### Films that contain cobalt and their calculated density of states near the Fermi level, surface energy and maximum atomic spin moment

Listed below are density of states near the Fermi level, surface energy and maximum atomic spin moment for 8 films that contain cobalt. None of the values is measured, since all come from PBE calculations in VASP 6.6.1.

```
crystal        crystal structure    film  DOS within 0.2 eV of the Fermi level (states/eV per atom)  surface energy (J/m²)  max. spin moment of an atom (μB)
FeCo(001)                   Imma   8.1 Å                                                       0.83                  2.248                              2.88
CrCoSi2(001)                P2_1  13.7 Å                                                       0.65                  2.089                              2.87
Fe2Co(110)                  Cmme   5.8 Å                                                       1.02                  2.508                              2.86
FeCo2(0001)            CdI2 type  18.5 Å                                                       1.20                  2.213                              2.51
FeCoB2(100)               Pmn2_1   9.0 Å                                                       0.61                  2.996                              2.08
CoCu(100)                   C2/m  14.4 Å                                                       0.99                  1.644                              1.72
Nb3Co8(100)                 C2/m  12.0 Å                                                       1.23                  2.577                              1.47
Al6CoIr5(010)               Cmmm  19.1 Å                                                       0.28                  1.775                              0.45
```

Knowing the surface energy of a crystal in this table says little about its density of states near the Fermi level. The mean surface energy is 2.491 J/m² over the 4 crystals that contain iron. Over all other crystals it is 2.021 J/m². Of the crystals listed, FeCoB2(100) has the highest surface energy, at 2.996 J/m². The lowest surface energy belongs to CoCu(100), at 1.644 J/m².